Survey of minimum direct gap, formation energy and mean nearest-neighbour distance across crystals of space group P6_3/mmc

Listed below are the minimum direct gap, formation energy and mean nearest-neighbour distance of 6 crystals of space group P6_3/mmc, as obtained from calculations at the PBE level with Quantum ESPRESSO 7.5.

| crystal | minimum direct gap (eV) | formation energy (eV/atom) | mean nearest-neighbour distance (Å) |
|---|---|---|---|
| LaAlO3 | 3.325 | −3.0574 | 1.98 |
| LiAlO2 | 3.921 | −2.5012 | 1.81 |
| AlInO3 | 2.514 | −2.2464 | 1.96 |
| AlAuO2 | 1.928 | −1.8520 | 1.99 |
| YN | 1.000 | −1.6444 | 2.32 |
| GeO2 | 2.568 | −1.4704 | 1.73 |

The largest mean nearest-neighbour distance in the table belongs to YN, with 2.32 Å. At the other end of the range lies GeO2, with 1.73 Å. The data suggest an inverse tendency: where the minimum direct gap is larger, the mean nearest-neighbour distance is usually smaller. LaAlO3 and AlInO3 go against this tendency. LaAlO3 has the larger minimum direct gap of the two (3.325 eV against 2.514 eV). Yet its mean nearest-neighbour distance is larger: 1.98 Å against 1.96 Å.